The table below lists the calculated band gap and effective electron mass of 9 crystals that contain lanthanum. All values were obtained with PBE in VASP 6.6.1. Band gaps calculated with PBE are usually smaller than measured ones.

| crystal | structure | band gap (eV) | electron mass (mₑ) |
|---|---|---|---|
| LaAsS3 | P2_1/m | 1.357 | 0.438 |
| LaAsSe3 | P2_1/m | 0.635 | 0.424 |
| LaSc2BiO6 | P4/mmm | 1.757 | 0.857 |
| NaLaHf2Se6 | Amm2 | 0.387 | 0.434 |
| La2Al3BiO9 | Cmmm | 3.030 | 0.687 |
| La2ZnP2Te | P-6m2 | 1.229 | 0.615 |
| La2ScAlO6 | R3 | 3.976 | 1.017 |
| LaSc2AlO6 | R32 | 3.575 | 0.602 |
| CsLaHf2O6 | Amm2 | 3.376 | 0.727 |

Among these crystals, La2ScAlO6 has the largest effective electron mass at 1.017 mₑ, while LaAsSe3 has the smallest at 0.424 mₑ. The band gap and the effective electron mass largely move together, so a larger band gap mostly comes with a larger effective electron mass. The trend does not hold for LaSc2AlO6 and LaSc2BiO6. Although the band gap of LaSc2AlO6, 3.575 eV, is larger than that of LaSc2BiO6, 1.757 eV, its effective electron mass is smaller, at 0.602 mₑ against 0.857 mₑ. The 5 crystals that contain oxygen have a mean effective electron mass of 0.778 mₑ, while the others average 0.478 mₑ.